# Band gap and net spin moment per atom of crystals of space group C2/m that contain sulfur

The table lists the band gap and net spin moment per atom of 6 crystals of space group C2/m that contain sulfur. All values were calculated with PBEsol in GPAW.

```
crystal  band gap (eV)  net moment per atom (μB)
TiCr2S4          0.000                      0.84
Mn2SeS           0.234                      0.00
Cr2CuS4          0.000                      0.29
Mn3Se2S          0.329                      0.00
Fe3S4            0.000                      0.10
CrAgS2           0.341                      0.00
```

When the crystals are compared, a larger net spin moment per atom is usually matched by a smaller band gap.